**Density, Fermi velocity, mean nearest-neighbour distance and density of states near the Fermi level of elemental crystals**

Here we give the density, Fermi velocity, mean nearest-neighbour distance and density of states near the Fermi level of 13 elemental crystals. The values come from RPBE calculations in VASP.

\begin{tabular}{lrrrrr}
\hline
crystal & structure & density (g/cm³) & mean Fermi velocity (×10⁵ m/s) & mean nearest-neighbour distance (Å) & DOS within 0.2 eV of the Fermi level (states/eV per atom) \\
\hline
Pt & fcc & 20.396 & 3.944 & 2.821 & 1.94 \\
Au & fcc & 17.724 & 13.266 & 2.966 & 0.30 \\
Hf & hcp & 12.871 & 3.700 & 3.158 & 0.80 \\
Rh & fcc & 11.943 & 5.705 & 2.725 & 1.42 \\
Mo & bcc & 9.976 & 7.746 & 2.748 & 0.63 \\
Ag & P6\_3/mmc & 9.581 & 13.650 & 2.966 & 0.28 \\
Ag & hcp & 9.574 & 13.192 & 2.975 & 0.30 \\
Co & fcc & 8.763 & 3.655 & 2.509 & 1.21 \\
Cu & fcc & 8.499 & 10.797 & 2.599 & 0.31 \\
Cu & hcp & 8.460 & 9.563 & 2.602 & 0.34 \\
Fe & bcc & 7.924 & 3.780 & 2.477 & 0.99 \\
Te & Pm-3m & 6.300 & 15.126 & 3.227 & 0.60 \\
Si & I4\_1/amd & 3.006 & 12.502 & 2.495 & 0.36 \\
\hline
\end{tabular}

The density of states near the Fermi level is highest for Pt (1.94 states/eV per atom) and lowest for Ag (P6_3/mmc) (0.28 states/eV per atom). The table shows a trend. When the density of states near the Fermi level is higher, the Fermi velocity is mostly lower. Hf and Rh are a counterexample. With 1.42 states/eV per atom against 0.80 states/eV per atom, Rh has the higher density of states near the Fermi level. But its Fermi velocity is higher: 5.705 ×10⁵ m/s, against 3.700 ×10⁵ m/s for Hf. Compare Te with Ag (hcp) as well. Their densities of states near the Fermi level are 0.60 states/eV per atom and 0.30 states/eV per atom, so the density of states near the Fermi level of Te is higher. Their Fermi velocities are 15.126 ×10⁵ m/s and 13.192 ×10⁵ m/s. The Fermi velocity of Te is thus higher, which again goes against the trend.